### Density and Grüneisen parameter across crystals of space group P4/mmm that contain phosphorus

Values for density and Grüneisen parameter of 11 crystals of space group P4/mmm that contain phosphorus come from PET-OMAD-S calculations run in UPET 0.3.1.

\begin{tabular}{lrr}
\hline
crystal & density (g/cm³) & Grüneisen parameter at 300 K \\
\hline
InPt5P & 17.15 & 2.478 \\
AlPt5P & 16.62 & 2.726 \\
La2PTe & 6.07 & 2.689 \\
La2PSe & 5.93 & 2.148 \\
La2AsP & 5.68 & 0.897 \\
La2PS & 5.49 & 2.126 \\
Y2SbP & 5.38 & 1.402 \\
Y2AsP & 5.14 & 1.294 \\
Y2PS & 4.72 & 1.262 \\
Sc2SbP & 4.70 & 1.507 \\
Sc2AsP & 4.28 & 1.376 \\
\hline
\end{tabular}

A larger Grüneisen parameter usually goes with a higher density. Compare Sc2SbP and La2AsP: the Grüneisen parameter of Sc2SbP is larger (1.507 against 0.897), while its density is lower (4.70 g/cm³ against 5.68 g/cm³). AlPt5P and La2PTe have nearly the same Grüneisen parameter (2.726, 2.689) but clearly different density: 16.62 g/cm³ vs 6.07 g/cm³.